Let's look at 13 crystals that contain arsenic. We use VASP with r2SCAN to calculate their effective electron mass, formation energy, volume per atom and minimum direct gap, and the table sums them up.

| crystal | structure | electron mass (mₑ) | formation energy (eV/atom) | volume per atom (Å³) | minimum direct gap (eV) |
|---|---|---|---|---|---|
| In4As3P | I-42m | 0.02 | -0.39 | 27.78 | 0.31 |
| AlIn5As5P | Pm | 0.04 | -0.42 | 26.98 | 0.49 |
| AlGa3InSbAs4 | Cm | 0.05 | -0.40 | 25.11 | 0.55 |
| In5As2P3 | Cm | 0.05 | -0.38 | 26.80 | 0.61 |
| AlIn4As4P | Cm | 0.05 | -0.43 | 26.64 | 0.63 |
| Mg6Sb3As | R-3m | 0.26 | -0.43 | 27.42 | 0.64 |
| AlIn2As3 | I-4m2 | 0.06 | -0.46 | 26.46 | 0.79 |
| ScAlGaInAs4 | Pm | 0.12 | -0.59 | 25.59 | 0.98 |
| Ga5As4P | Imm2 | 0.07 | -0.47 | 22.22 | 1.18 |
| Ga7As5P2 | R3m | 0.08 | -0.47 | 22.00 | 1.22 |
| B5SbAs4 | R3m | 0.29 | 0.03 | 14.60 | 1.89 |
| RbCa4AsO3 | P-6m2 | 0.41 | -2.12 | 24.48 | 2.07 |
| BaSrAs2O6 | Cm | 0.37 | -2.16 | 15.00 | 2.21 |

If we compare any two crystals, the one with the larger minimum direct gap most often has the smaller volume per atom. Compare Mg6Sb3As with AlGa3InSbAs4. With 0.64 eV against 0.55 eV, Mg6Sb3As has the larger minimum direct gap, yet its volume per atom of 27.42 Å³ comes out larger than the 25.11 Å³ we find for AlGa3InSbAs4. The 7 crystals that contain indium have a mean volume per atom of 26.48 Å³, and the others have one of 20.95 Å³. The volume per atom runs from 14.60 Å³ for B5SbAs4 up to 27.78 Å³ for In4As3P.